**Results for point defects in crystals that contain molybdenum: defect formation energy and maximum shift of a host atom**

We calculated the defect formation energy and maximum shift of a host atom of 10 point defects in crystals that contain molybdenum with PBE, using Quantum ESPRESSO 7.5, and collect the values below.

| crystal | crystal structure | defect | defect formation energy (eV) | max. shift of a host atom (Å) |
|---|---|---|---|---|
| CoMoSi | half-Heusler | Si-on-Mo antisite, cell of 24 atoms | -1.317 | 0.02 |
| Mo2N | P6_3/mmc | C interstitial, cell of 25 atoms | -0.547 | 0.06 |
| NbMoCN | P3m1 | Mo-on-Nb antisite, cell of 36 atoms | 0.990 | 0.04 |
| MoSi2C3 | P3m1 | Si-on-C antisite (next to 3 Mo and 1 Si), cell of 24 atoms | 1.633 | 0.36 |
| CuIrMo6 | P4/mmm | Cu vacancy, cell of 31 atoms | 2.507 | 0.02 |
| W2MoSi6 | C222 | W-on-Si antisite (next to 3 Mo, 5 Si and 2 W), cell of 36 atoms | 3.076 | 0.07 |
| MoS2 | – | S-on-Mo antisite, sheet, cell of 36 atoms | 4.031 | 0.08 |
| MoSiGe | I4mm | Ge-on-Mo antisite, cell of 27 atoms | 4.541 | 0.08 |
| MoP | Amm2 | Mo interstitial, +2% biaxial strain in the (10-10) plane, cell of 33 atoms | 7.888 | 0.63 |
| WMoO6 | P4mm | Mo vacancy, cell of 31 atoms | 15.561 | 1.72 |

The table shows a tendency for the maximum shift of a host atom to rise along with the defect formation energy. The Cu vacancy in CuIrMo6 and the C interstitial in Mo2N go against this tendency. The Cu vacancy in CuIrMo6 has the higher defect formation energy (2.507 eV against -0.547 eV), yet its maximum shift of a host atom, 0.02 Å, is smaller than that of the C interstitial in Mo2N, 0.06 Å.

The defects are neutral, and their energies are for atoms exchanged with the pure elements.